# Mean nearest-neighbour distance and density: crystals that contain carbon

We calculated the mean nearest-neighbour distance and density of 10 crystals that contain carbon with PET-MAD-S 1.6, using UPET. The table collects the results. The mean atomic mass is read off the formula. It is not an output of the calculations.

```
crystal           mean nearest-neighbour distance (Å)  mean atomic mass (u)  density (g/cm³)
NbSi3C4 (P3m1)                                   1.92                 28.15            4.139
Si4SnC5 (P3m1)                                   1.90                 29.11            4.213
ZrV5CN5 (P3m1)                                   2.06                 35.66            6.478
Si2GeSnC2 (Imm2)                                 2.05                 45.26            5.039
Ge2SnC3 (Cc)                                     2.01                 50.00            6.270
WSiC2 (R3m)                                      1.92                 58.99            8.595
Ge4C (Imma)                                      2.26                 60.51            5.409
HfSi3Ge3C (Pmm2)                                 2.19                 61.58            5.217
HfNbAlC (P6_3mc)                                 2.37                 77.60            8.380
ZrHf2C3 (P-3m1)                                  2.33                 80.71           10.536
```

The density ranges from 4.139 g/cm³ for NbSi3C4 up to 10.536 g/cm³ for ZrHf2C3. Crystals with a higher mean atomic mass mostly have a higher density too.

Compare HfSi3Ge3C and ZrV5CN5. The mean atomic mass of HfSi3Ge3C is higher, 61.58 u against 35.66 u, but its density is lower: 5.217 g/cm³ against 6.478 g/cm³. Compared with ZrV5CN5, HfSi3Ge3C has heavier atoms and still the lower density. That follows from the room its atoms take up, 19.601 Å³ against 9.143 Å³, since density is mean atomic mass divided by volume per atom.

Calculations of this kind do not show whether all of these crystals can be made, and some of them exist only on paper.